## Band gaps of crystals of space group R-3m that contain fluorine

Here are 8 crystals of space group R-3m that contain fluorine. The columns show band gaps. These are calculated values. The method is r2SCAN+D3(BJ), and the program is GPAW. The crystal structures were relaxed beforehand with PBE. The atomic mass values are not results of the calculations. They follow from the composition in the formula.

```
crystal	band gap (eV)	mean atomic mass (u)
NaAsF4	4.2	28.98
Cs2IF	4.1	102.93
NaSbF4	4.1	36.79
LiGaF4	5.0	25.44
NaBiF4	4.9	51.33
Cs2ClF	5.6	80.07
Cs2BrF	4.9	91.18
LiInF4	4.6	32.96
```

One element moves down its group in NaAsF4 4.2 eV, NaSbF4 4.1 eV, NaBiF4 4.9 eV. The band gap rises at some steps and falls at others. Compare the band gap with the mean atomic mass. No clear pattern appears.